Calculations with LDA in Quantum ESPRESSO were performed for 10 crystals that contain aluminium, and the resulting net spin moments per atom are collected in the table below. The crystal structures had been relaxed with PBEsol before these calculations. The mean atomic mass in the table is not a result of the calculations but follows from the formula.

```
crystal               mean atomic mass (u)  net moment per atom (μB)
Al3Co (R-3m)                         34.97                     0.097
Al8Co3Cu3Pt2 (Pmm2)                  60.84                     0.030
La3Al2FeO9 (Cmmm)                    44.70                     0.086
Mn3Al6CoCu2 (P4/mmm)                 42.73                     0.495
TiAlAg6 (Pmm2)                       90.26                     0.000
Al4FeHgSe8 (F-43m)                   71.15                     0.286
AlFeAs2Se6 (R3m)                     70.65                     0.263
AlFe3C (Pm-3m)                       41.31                     0.294
Al2CoPt (P2_1)                       76.99                     0.000
AlFe4GeO8 (F-43m)                    32.21                     1.214
```

Crystals with a larger net spin moment per atom mostly have a lower mean atomic mass. This does not hold for Al4FeHgSe8 and La3Al2FeO9. The net spin moment per atom of Al4FeHgSe8 is larger (0.286 μB against 0.086 μB), but its mean atomic mass is higher (71.15 u against 44.70 u).

Whether each of these crystals can actually be made is not established by such calculations. Some are known only on paper.